### A comparison of ionisation energy, mean nearest-neighbour distance and surface energy in films that contain sulfur

This table reports calculated ionisation energy, mean nearest-neighbour distance and surface energy for 17 films that contain sulfur. All values come from r2SCAN calculations performed in VASP.

| crystal | crystal structure | film | ionisation energy (eV) | mean nearest-neighbour distance (Å) | surface energy (J/m²) |
|---|---|---|---|---|---|
| Cd2HgTeS2(11-20) | P3m1 | 4.3 Å | 5.810 | 2.53 | 0.23 |
| Na4SeS(101) | P4/mmm | 15.3 Å | 4.161 | 2.84 | 0.28 |
| CdPbSeS(11-20) | R3m | 8.1 Å | 5.003 | 2.68 | 0.32 |
| Cd2SeS(11-20) | P3m1 | 4.2 Å | 6.282 | 2.50 | 0.32 |
| Ba2S3(110) | I4_1md | 4.2 Å | 4.394 | 2.62 | 0.38 |
| CdZnS2(11-20) | R3m | 7.9 Å | 6.293 | 2.34 | 0.42 |
| Li2GePbS4(100) | I-42m | 6.5 Å | 6.568 | 2.36 | 0.43 |
| BaTeS2(100) | P-42_1m | 3.6 Å | 4.531 | 2.62 | 0.45 |
| AgGaS2(110) | I-42d | 8.0 Å | 6.202 | 2.30 | 0.45 |
| MgCd2S3(010) | Imm2 | 18.4 Å | 6.533 | 2.47 | 0.49 |
| Zn2BeSeS2(010) | Imm2 | 16.7 Å | 6.054 | 2.20 | 0.57 |
| Pb5Se2S3(11-20) | R-3m | 6.3 Å | 4.314 | 2.76 | 0.59 |
| Pb3Se2S(11-20) | P-3m1 | 6.4 Å | 4.400 | 2.85 | 0.60 |
| Ga2GeS(110) | I-42d | 11.9 Å | 5.117 | 2.40 | 0.66 |
| YTlS2(11-20) | R-3m | 7.9 Å | 4.961 | 2.74 | 0.70 |
| PtS(101) | P4_2/mmc | 18.1 Å | 5.612 | 2.29 | 0.92 |
| ZrS2(100) | Pca2_1 | 12.8 Å | 4.428 | 2.48 | 1.02 |

With an ionisation energy of 6.568 eV, Li2GePbS4(100) stands at the top of the set. Na4SeS(101) stands at the bottom, with 4.161 eV. The data suggest an inverse tendency: where the ionisation energy is higher, the mean nearest-neighbour distance is usually smaller. MgCd2S3(010) and PtS(101) go against this tendency. MgCd2S3(010) has the higher ionisation energy of the two (6.533 eV against 5.612 eV). Yet its mean nearest-neighbour distance is larger: 2.47 Å against 2.29 Å. Another departure is seen for Li2GePbS4(100) relative to Zn2BeSeS2(010), where a higher ionisation energy of 6.568 eV, against 6.054 eV, is accompanied by a mean nearest-neighbour distance that is larger (2.36 Å as opposed to 2.20 Å for Zn2BeSeS2(010)). The 5 crystals that contain cadmium have a mean ionisation energy of 5.984 eV, compared with 5.062 eV for the remaining ones.